Summary of work function, surface energy and mean nearest-neighbour distance across films with (10-10) faces

Entries: 12 films with (10-10) faces. Columns: work function, surface energy and mean nearest-neighbour distance, as calculated with PBEsol in GPAW 26.7.0.

<table>
<tr><th>crystal</th><th>crystal structure</th><th>film</th><th>work function (eV)</th><th>surface energy (J/m²)</th><th>mean nearest-neighbour distance (Å)</th></tr>
<tr><td>Hf2TiC3(10-10)</td><td>P-3m1</td><td>5.5 Å</td><td>3.8</td><td>4.11</td><td>2.07</td></tr>
<tr><td>ReB2(10-10)</td><td>P6_3/mmc</td><td>5.0 Å</td><td>4.7</td><td>3.42</td><td>1.86</td></tr>
<tr><td>Ta2GaC(10-10)</td><td>P6_3/mmc</td><td>8.0 Å</td><td>4.3</td><td>3.09</td><td>2.28</td></tr>
<tr><td>Ti3Be2Ga(10-10)</td><td>P-3m1</td><td>7.3 Å</td><td>3.9</td><td>2.21</td><td>2.45</td></tr>
<tr><td>CoCu(10-10)</td><td>NiAs type</td><td>4.3 Å</td><td>4.9</td><td>2.06</td><td>2.37</td></tr>
<tr><td>InCuO2(10-10)</td><td>R-3m</td><td>4.8 Å</td><td>5.4</td><td>1.46</td><td>1.88</td></tr>
<tr><td>SrAs(10-10)</td><td>P-62m</td><td>14.3 Å</td><td>2.7</td><td>0.88</td><td>2.81</td></tr>
<tr><td>PtPb(10-10)</td><td>NiAs type</td><td>7.5 Å</td><td>4.0</td><td>0.84</td><td>2.75</td></tr>
<tr><td>Zn(10-10)</td><td>hcp</td><td>11.3 Å</td><td>4.4</td><td>0.84</td><td>2.59</td></tr>
<tr><td>RhTe2(10-10)</td><td>CdI2 type</td><td>6.8 Å</td><td>4.8</td><td>0.72</td><td>2.59</td></tr>
<tr><td>LiTiS2(10-10)</td><td>P-3m1</td><td>14.7 Å</td><td>4.6</td><td>0.72</td><td>2.42</td></tr>
<tr><td>KSnAs(10-10)</td><td>P6_3mc</td><td>10.7 Å</td><td>3.1</td><td>0.60</td><td>2.87</td></tr>
</table>

The mean nearest-neighbour distance is largest for KSnAs(10-10) and smallest for ReB2(10-10), at 2.87 Å and 1.86 Å. Crystals with a larger mean nearest-neighbour distance mostly have a lower surface energy.

The comparison between SrAs(10-10) and LiTiS2(10-10) breaks the pattern. The mean nearest-neighbour distance is 2.81 Å for SrAs(10-10) and 2.42 Å for LiTiS2(10-10), but the surface energy of SrAs(10-10), 0.88 J/m², is higher than the 0.72 J/m² found for LiTiS2(10-10). A further exception: Ta2GaC(10-10) has the larger mean nearest-neighbour distance (2.28 Å against 1.88 Å), yet its surface energy is higher than that of InCuO2(10-10) (3.09 J/m² against 1.46 J/m²).